# A table of formation energy, phonon-limited resistivity at 300 K and electron–phonon coupling constant for crystals that contain platinum

The table below lists the formation energy, phonon-limited resistivity at 300 K and electron–phonon coupling constant of 9 crystals that contain platinum. All values were calculated with r2SCAN in the unnamed plane-wave code.

\begin{tabular}{lrrr}
\hline
crystal & formation energy (eV/atom) & resistivity from phonons at 300 K (μΩ cm) & electron–phonon coupling λ \\
\hline
Al5Pt (I4/mcm) & -0.456 & 19.5 & 0.287 \\
Al3PtRu2 (Cmmm) & -0.953 & 4.0 & 0.107 \\
CaPt2 (cubic Laves) & -1.026 & 26.5 & 0.543 \\
Cu3Pt (I4/mmm) & -0.144 & 2.8 & 0.107 \\
PtIrSi2 (Pmc2\_1) & -0.777 & 22.9 & 0.297 \\
Nb2Al3Pt (P6\_3/mmc) & -0.773 & 17.2 & 0.130 \\
Au5Pt3 (R-3m) & 0.027 & 4.7 & 0.169 \\
Al4Ni3Pt (Cmmm) & -0.756 & 10.0 & 0.372 \\
NbPtIrRu (P4mm) & -0.234 & 16.9 & 0.427 \\
\hline
\end{tabular}

When we compare phonon-limited resistivity at 300 K and electron–phonon coupling constant, we find that the two tend to rise together: a higher phonon-limited resistivity at 300 K mostly goes with a larger electron–phonon coupling constant. Not every crystal fits this picture. For Al5Pt the phonon-limited resistivity at 300 K is 19.5 μΩ cm, which is higher than the 10.0 μΩ cm of Al4Ni3Pt, but for Al4Ni3Pt the electron–phonon coupling constant is 0.372, and that of Al5Pt, 0.287, is smaller.